### Crystals that contain antimony: Debye temperature, minimum optical phonon frequency and Young's modulus

This table collects calculated Debye temperature, minimum optical phonon frequency and Young's modulus for 14 crystals that contain antimony, obtained with PET-MAD-S 1.6 as implemented in UPET.

| crystal | structure | elastic Debye temperature (K) | min. optical phonon at Γ (cm⁻¹) | Young's modulus (GPa) |
|---|---|---|---|---|
| InAuSb2 | R3m | 109.64 | 32 | 21.85 |
| LiSbS3 | R3c | 329.74 | 104 | 69.18 |
| Li2VSbO6 | R-3 | 724.11 | 150 | 261.53 |
| Y2GaBSb4 | Pm | 268.87 | 52 | 84.50 |
| Ga5SbAsP3 | R3m | 349.79 | 44 | 104.93 |
| Ga3In3Sb5P | Pm | 229.78 | 38 | 64.88 |
| Al3In3Sb5P | P3m1 | 238.12 | 26 | 62.56 |
| Cu4SbAs | P4mm | 211.09 | 53 | 55.17 |
| Al6SbAs3N2 | P3m1 | 349.98 | 45 | 81.25 |
| VSbC2 | P6_3mc | 433.01 | 52 | 152.21 |
| CuSbN2 | I-42d | 361.83 | 69 | 118.45 |
| In4Sb2AsP | P3m1 | 221.82 | 32 | 61.78 |
| CdSb2 | Pna2_1 | 170.64 | 29 | 41.38 |
| Al4SbAsP2 | Cm | 395.51 | 70 | 96.03 |

Where the minimum optical phonon frequency is higher, the Debye temperature is in most cases higher too. One case against the tendency: LiSbS3, with a higher minimum optical phonon frequency than VSbC2 (104 cm⁻¹ against 52 cm⁻¹), has a Debye temperature of 329.74 K, which is lower than the 433.01 K of VSbC2.